Mean nearest-neighbour distance and electron affinity of films with (001) faces: calculated values

We calculated the mean nearest-neighbour distance and electron affinity of 13 films with (001) faces using r2SCAN as implemented in the unnamed plane-wave code. The table below collects the values.

```
crystal         crystal structure    film  mean nearest-neighbour distance (Å)  electron affinity (eV)
RbCl(001)               rock salt  16.7 Å                                 3.29                     0.8
Sr5TeSe4(001)                I4/m   6.3 Å                                 3.10                     1.9
NaSb(001)                  P2_1/c   5.5 Å                                 3.02                     2.2
GaCl2(001)                   Pnna  14.2 Å                                 2.31                     3.1
Bi2SO2(001)                  Pnnm   9.5 Å                                 2.28                     4.0
HfO2(001)                  P2_1/c   7.9 Å                                 1.99                     2.7
In2MoO6(001)             P4_2/mnm   4.8 Å                                 1.96                     3.8
TaInO4(001)                  P2/c  10.4 Å                                 1.94                     3.7
GaBiO3(001)                  Pcca  19.8 Å                                 1.90                     2.5
Ag2SeO4(001)                 Fddd  15.7 Å                                 1.86                     5.4
SrCoGe2O6(001)               C2/c  10.5 Å                                 1.84                     2.9
TiO2(001)                  P2_1/c   7.5 Å                                 1.82                     4.7
CuWO4(001)                   P2/c   7.5 Å                                 1.81                     7.2
```

Broadly, the crystals with the larger electron affinities were those with the smaller mean nearest-neighbour distances. Not every pair followed this tendency. Bi2SO2(001) had the larger electron affinity (4.0 eV against 2.5 eV for GaBiO3(001)), yet its mean nearest-neighbour distance was larger: 2.28 Å against 1.90 Å. The comparison of In2MoO6(001) with SrCoGe2O6(001) turned up a further case. The electron affinity of In2MoO6(001) was larger (3.8 eV versus 2.9 eV), and yet the mean nearest-neighbour distance of In2MoO6(001) was larger (1.96 Å versus 1.84 Å).